Below you will find elastic constant C13 and volume per atom of 13 crystals that contain tungsten. The numbers come from r2SCAN calculations run in VASP 6.6.1.

| crystal | structure | C13 (GPa) | volume per atom (Å³) |
|---|---|---|---|
| WO3 | P4/nmm | 94.43 | 14.0 |
| HfWSi | P3m1 | 143.75 | 17.8 |
| TaAl10W | P312 | 64.48 | 15.5 |
| NbWC2 | P4/mmm | 163.86 | 10.9 |
| WO2 | rutile | 173.83 | 11.1 |
| Ni4W | I4/m | 220.77 | 11.4 |
| WO3 | R-3c | 34.95 | 13.1 |
| TaW2N3 | R32 | 258.38 | 10.4 |
| WN2 | P6_3/mmc | 220.46 | 9.5 |
| Nb4W5 | P-3m1 | 191.17 | 16.7 |
| TiWSiC3 | P3m1 | 126.47 | 12.1 |
| WN | wurtzite | 256.93 | 11.7 |
| WSe3 | P6/mmm | 21.47 | 32.2 |

The elastic constant C13 is highest for TaW2N3, at 258.38 GPa, and lowest for WSe3, at 21.47 GPa. In most cases a higher elastic constant C13 goes along with a smaller volume per atom. HfWSi and WO3 (R-3c) are a case where it does not hold. HfWSi has 143.75 GPa for elastic constant C13 and WO3 (R-3c) has 34.95 GPa, yet the volume per atom of HfWSi is larger, at 17.8 Å³ against 13.1 Å³. The same kind of exception shows up for Nb4W5 and TiWSiC3. Although Nb4W5 has the higher elastic constant C13 of the two (191.17 GPa vs. 126.47 GPa), its volume per atom of 16.7 Å³ is larger than the 12.1 Å³ of TiWSiC3. The 3 crystals that contain nitrogen have a mean elastic constant C13 of 245.26 GPa, against 123.52 GPa for the rest.